## Computed densities of states near the Fermi level for crystals that contain iridium

The following table contains the densities of states near the Fermi level of 12 crystals that contain iridium. These values were obtained by calculation with r2SCAN+SOC, run in the unnamed code. The structures used here had previously been relaxed with r2SCAN. Unlike the other columns, the mean atomic mass was taken from the formula rather than calculated.

| crystal | mean atomic mass (u) | DOS within 0.2 eV of the Fermi level (states/eV per atom) |
|---|---|---|
| Al6RhIr (P-6m2) | 57 | 0.26 |
| Ti3In3Ir2 (P-62m) | 109 | 0.34 |
| Y4Zn2CuIr (R-3m) | 93 | 0.48 |
| Sc4Zn2CuIr (R-3m) | 71 | 0.48 |
| VIr3 (Cu3Au type) | 157 | 0.51 |
| IrRuSi2 (P4/mmm) | 87 | 0.60 |
| BaIrGe (P4/nmm) | 134 | 0.63 |
| Cu2Ir (I4/mmm) | 106 | 0.66 |
| Al3Ir5 (Cmmm) | 130 | 0.72 |
| NbIr (P4/mmm) | 143 | 0.78 |
| Ag6RhIr (P-6m2) | 118 | 0.80 |
| Pt6RhIr (P-6m2) | 183 | 1.56 |

Crystals with a higher mean atomic mass tended to have a higher density of states near the Fermi level as well. One exception was VIr3, whose mean atomic mass of 157 u was higher than the 118 u of Ag6RhIr, while its density of states near the Fermi level, 0.51 states/eV per atom, was lower than that of Ag6RhIr, 0.80 states/eV per atom. The highest density of states near the Fermi level in the table was that of Pt6RhIr (1.56 states/eV per atom), and the lowest was that of Al6RhIr (0.26 states/eV per atom).